**Crystals of three elements and their calculated volume per atom, net spin moment per atom, band gap on the k-point mesh and formation energy**

Listed below are the calculated volume per atom, net spin moment per atom, band gap on the k-point mesh and formation energy of 13 crystals of three elements. The calculations were done with PBE+U in VASP. Zero stands for any gap under 0.1 eV.

| crystal | structure | volume per atom (Å³) | net moment per atom (μB) | gap on the k-point mesh (eV) | formation energy (eV/atom) |
|---|---|---|---|---|---|
| Eu8Ga3Co | P6_3mc | 32.0 | 4.888 | 0.00 | -0.154 |
| EuZn4Cu | Cmmm | 18.8 | 1.197 | 0.00 | -0.123 |
| GdCo3Si2 | Imma | 13.8 | 1.169 | 0.00 | -0.685 |
| Co2Ag14O9 | P-3 | 15.3 | 0.258 | 0.00 | -0.335 |
| V2Bi2O7 | Fd-3m | 12.6 | 0.182 | 0.44 | -2.098 |
| AlCo3F12 | Im-3m | 13.6 | 0.750 | 0.71 | -2.556 |
| VSn2O4 | P4_2/mbc | 15.7 | 0.143 | 0.77 | -2.012 |
| Ba2Mn3O5 | C2/m | 15.5 | 0.000 | 0.88 | -2.320 |
| Mn3ZnO7 | R-3 | 11.3 | 0.818 | 1.55 | -1.821 |
| V2Al4O9 | Pbam | 11.7 | 0.000 | 2.06 | -2.951 |
| Rb2V4O9 | P4_2/m | 17.0 | 0.267 | 2.35 | -2.461 |
| SrFe4O7 | C2/c | 15.4 | 0.000 | 3.11 | -1.970 |
| MgCo5F12 | Cmmm | 11.9 | 0.167 | 3.40 | -2.617 |

Looking down the table, one sees that the band gap on the k-point mesh mostly runs opposite to the formation energy: crystals with a higher formation energy usually have a smaller band gap on the k-point mesh. SrFe4O7 is an exception to this trend: its formation energy is higher than that of AlCo3F12 (-1.970 eV/atom against -2.556 eV/atom), yet its band gap on the k-point mesh is larger (3.11 eV against 0.71 eV). For the 4 crystals that contain vanadium, the mean formation energy comes to -2.381 eV/atom. The other crystals give a mean of -1.398 eV/atom.